# Computed lattice parameter c, mean nearest-neighbour distance and Fermi velocity across crystals of space group P4/nmm

This table summarizes lattice parameter c, mean nearest-neighbour distance and Fermi velocity of 8 crystals of space group P4/nmm, as computed at the SCAN level with VASP.

```
crystal  c (Å)  mean nearest-neighbour distance (Å)  mean Fermi velocity (×10⁵ m/s)
TiGa     8.064                                2.817                           2.720
TiAl     8.226                                2.810                           2.566
TiTa     6.480                                2.793                           3.468
MgAu     5.628                                2.716                           9.667
PtRh     7.758                                2.671                           3.839
RuW      7.934                                2.667                           4.397
PtRu     7.783                                2.639                           5.953
TaNi     5.754                                2.553                           4.681
```

A higher Fermi velocity mostly goes with a smaller mean nearest-neighbour distance, though not in every case. An exception is MgAu, whose Fermi velocity of 9.667 ×10⁵ m/s exceeds that of RuW (4.397 ×10⁵ m/s), yet whose mean nearest-neighbour distance (2.716 Å) is larger than that of RuW (2.667 Å). With 9.667 ×10⁵ m/s, the Fermi velocity of MgAu is the highest in the set. At the other end, TiAl has 2.566 ×10⁵ m/s.